The values of maximum atomic spin moment, maximum zone-centre phonon frequency without LO shift and minimum optical phonon frequency shown here for 6 crystals of space group P4/mmm were obtained from calculations with LDA, run in VASP 6.6.1. The mean atomic mass is not a result of the calculations, but follows directly from the chemical formula.

| crystal | max. spin moment of an atom (μB) | max. phonon at Γ, no LO shift (cm⁻¹) | mean atomic mass (u) | min. optical phonon at Γ (cm⁻¹) |
|---|---|---|---|---|
| MnNi | 3.23 | 263 | 56.82 | 261 |
| FePt | 2.66 | 240 | 125.46 | 170 |
| Fe3Co2Ni | 2.56 | 272 | 57.35 | 147 |
| FeNi | 2.29 | 301 | 57.27 | 214 |
| Co2AuSn | 0.58 | 246 | 108.39 | 95 |
| TiTaCo6 | 0.00 | 293 | 72.80 | 146 |

In maximum atomic spin moment, the table spans from TiTaCo6, at 0.00 μB, up to MnNi, at 3.23 μB. In most pairs of crystals, the one with the higher minimum optical phonon frequency also has the larger maximum atomic spin moment. The comparison of FeNi with FePt runs against the tendency: the minimum optical phonon frequency of FeNi is higher (214 cm⁻¹ against 170 cm⁻¹), whereas its maximum atomic spin moment is smaller (2.29 μB against 2.66 μB). The 3 crystals that contain cobalt have a mean maximum atomic spin moment of 1.05 μB, compared with 2.73 μB for the others. Although the minimum optical phonon frequency of Fe3Co2Ni (147 cm⁻¹) is close to that of TiTaCo6 (146 cm⁻¹), the two differ noticeably in maximum atomic spin moment, with 2.56 μB against 0.00 μB.